Computed lattice thermal conductivity at 300 K and band gap for a set of crystals of space group P3m1 that contain nitrogen

The table below lists the lattice thermal conductivity at 300 K and band gap of 8 crystals of space group P3m1 that contain nitrogen. All values were calculated with r2SCAN in the unnamed plane-wave code.

| crystal | lattice thermal conductivity at 300 K (W/(m K)) | band gap (eV) |
|---|---|---|
| ScAl5N6 | 107.0 | 3.43 |
| AlGa7N8 | 136.5 | 2.64 |
| ScGa5N6 | 91.0 | 2.47 |
| Al5InN6 | 106.1 | 1.88 |
| Ga7InN8 | 98.3 | 1.87 |
| AlGaInN3 | 79.2 | 1.22 |
| Ga5InN6 | 92.0 | 1.19 |
| ScIn5N6 | 63.5 | 0.58 |

The highest lattice thermal conductivity at 300 K in the table belongs to AlGa7N8 (136.5 W/(m K)), and the lowest belongs to ScIn5N6 (63.5 W/(m K)). In most cases, a higher lattice thermal conductivity at 300 K goes together with a larger band gap. Comparing Ga7InN8 with ScGa5N6 shows an exception. The lattice thermal conductivity at 300 K of Ga7InN8 is higher (98.3 W/(m K) against 91.0 W/(m K)), while its band gap is smaller (1.87 eV against 2.47 eV).